## Calculated density and entropy at 298 K of crystals that contain phosphorus

For this numerical experiment the density and entropy at 298 K of 21 crystals that contain phosphorus were calculated with PET-OMAD-S, using UPET, and the results are collected in the following table.

<table>
<tr><th>crystal</th><th>structure</th><th>density (g/cm³)</th><th>entropy at 298 K (J/(K·mol of atoms))</th></tr>
<tr><td>SrCaRu4P4</td><td>Cmmm</td><td>6.521</td><td>27</td></tr>
<tr><td>InP</td><td>rock salt</td><td>5.944</td><td>37</td></tr>
<tr><td>In2PN</td><td>R3m</td><td>5.651</td><td>28</td></tr>
<tr><td>CuPN2</td><td>I-42d</td><td>5.383</td><td>16</td></tr>
<tr><td>In2SbP</td><td>R3m</td><td>5.334</td><td>39</td></tr>
<tr><td>InBPN</td><td>P3m1</td><td>5.152</td><td>18</td></tr>
<tr><td>SrCuP</td><td>P6_3/mmc</td><td>5.022</td><td>33</td></tr>
<tr><td>Ga2PN</td><td>P-4m2</td><td>4.987</td><td>22</td></tr>
<tr><td>Li4Zn4As3P</td><td>P-43m</td><td>4.574</td><td>29</td></tr>
<tr><td>AlInSbP</td><td>P3m1</td><td>4.569</td><td>33</td></tr>
<tr><td>InBP2</td><td>R3m</td><td>4.386</td><td>23</td></tr>
<tr><td>GaP</td><td>wurtzite</td><td>4.159</td><td>27</td></tr>
<tr><td>Al2SbP</td><td>R3m</td><td>3.506</td><td>28</td></tr>
<tr><td>GaAlP2</td><td>P-4m2</td><td>3.245</td><td>24</td></tr>
<tr><td>Al3InP4</td><td>P-4m2</td><td>3.073</td><td>24</td></tr>
<tr><td>K4Mg4Sb3P</td><td>I4mm</td><td>3.037</td><td>38</td></tr>
<tr><td>Al2PN</td><td>P-4m2</td><td>2.779</td><td>17</td></tr>
<tr><td>Al4AsP3</td><td>P-4m2</td><td>2.721</td><td>23</td></tr>
<tr><td>Al2BP3</td><td>P3m1</td><td>2.511</td><td>19</td></tr>
<tr><td>Al6P5N</td><td>P31m</td><td>2.500</td><td>20</td></tr>
<tr><td>NaCaP</td><td>P-62m</td><td>2.347</td><td>31</td></tr>
</table>

Of all the crystals listed, In2SbP shows the highest entropy at 298 K (39 J/(K·mol of atoms)) and CuPN2 the lowest (16 J/(K·mol of atoms)). Across this table, the density and the entropy at 298 K show no clear relation to each other.

The mean entropy at 298 K amounts to 34 J/(K·mol of atoms) among the 4 crystals that contain antimony and to 25 J/(K·mol of atoms) among the remaining ones. CuPN2 and In2SbP have nearly the same density, 5.383 g/cm³ and 5.334 g/cm³, but clearly different values of entropy at 298 K, namely 16 J/(K·mol of atoms) and 39 J/(K·mol of atoms).

Whether every one of these crystals can be made is not something these calculations reveal, and some of them exist only on paper.